Calculated entropy at 298 K, transverse speed of sound and shear modulus for crystals of space group R-3m

15 crystals of space group R-3m were calculated with PET-OMAD-S in UPET 0.3.1. The table gives their entropy at 298 K, transverse speed of sound and shear modulus. The mean atomic mass is not a calculated result. It follows from the formula.

| crystal | entropy at 298 K (J/(K·mol of atoms)) | transverse speed of sound (km/s) | shear modulus (GPa) | mean atomic mass (u) |
|---|---|---|---|---|
| Bi4Te3 | 53.2 | 1.3 | 15.6 | 174.1 |
| AgSbTe2 | 49.4 | 1.7 | 21.6 | 121.2 |
| CsBiS2 | 42.9 | 2.0 | 22.7 | 101.5 |
| InTlS2 | 40.9 | 1.9 | 24.4 | 95.8 |
| CsLuS2 | 40.9 | 1.9 | 20.6 | 93.0 |
| YTlS2 | 39.6 | 2.2 | 27.7 | 89.4 |
| LiYSe2 | 35.3 | 2.4 | 27.2 | 63.4 |
| LiCoSe2 | 30.7 | 2.3 | 31.6 | 56.0 |
| GaInN2 | 22.8 | 3.3 | 89.2 | 53.1 |
| ScAlIn2N4 | 19.1 | 4.0 | 108.5 | 44.7 |
| NaYO2 | 22.9 | 3.3 | 47.9 | 36.0 |
| V2MoB6 | 13.0 | 5.6 | 187.2 | 29.2 |
| NaCoO2 | 15.4 | 4.1 | 84.7 | 28.5 |
| Ti2NbB6 | 10.5 | 6.5 | 229.0 | 28.2 |
| TiV2B6 | 10.2 | 6.8 | 231.4 | 23.8 |

A higher shear modulus tends to go with a lower entropy at 298 K in this set. CsBiS2 and CsLuS2 go against this: CsBiS2 has the higher shear modulus (22.7 GPa against 20.6 GPa), yet its entropy at 298 K is higher, 42.9 J/(K·mol of atoms) against 40.9 J/(K·mol of atoms). 3 entries contain boron. Their shear modulus averages 215.9 GPa, compared with 43.5 GPa for the others. TiV2B6 has the highest shear modulus in the table, 231.4 GPa, and Bi4Te3 the lowest, 15.6 GPa.